# Results for point defects in crystals that contain arsenic: defect formation energy and maximum gap near the Fermi level

For 8 point defects in crystals that contain arsenic, the table gives the defect formation energy and maximum gap near the Fermi level as calculated with PBE in SIESTA.

| crystal | crystal structure | defect | defect formation energy (eV) | max. gap near the Fermi level (eV) |
|---|---|---|---|---|
| K2SnAs2S6 | P-3 | As vacancy, cell of 32 atoms | 1.36 | 0.69 |
| AlBAs2 | P-4m2 | Al-on-B antisite, cell of 32 atoms | -1.43 | 0.76 |
| GaAlAs2 | P-4m2 | Al-on-Ga antisite, cell of 32 atoms | -0.31 | 1.09 |
| LiCrAsBr | P3m1 | As vacancy, cell of 35 atoms | 1.84 | 0.43 |
| AlGa5As6 | R3 | As vacancy (site 4 of 4), cell of 47 atoms | 3.05 | 0.75 |
| Al8GaInAs10 | Cm | Al vacancy (site 3 of 8), cell of 39 atoms | 3.83 | 1.12 |
| ScAlGa4As6 | Cm | H interstitial, cell of 37 atoms | 0.65 | 0.58 |
| AlGa2Sb2As | Imm2 | As-on-Ga antisite (next to 4 Sb), cell of 30 atoms | 1.49 | 0.26 |

No tendency connects the defect formation energy with the maximum gap near the Fermi level among these crystals. The maximum gap near the Fermi level ranges from 0.26 eV for the As-on-Ga antisite in AlGa2Sb2As to 1.12 eV for the Al vacancy in Al8GaInAs10. The defects carry no charge, and atoms removed or added are exchanged with the pure elements.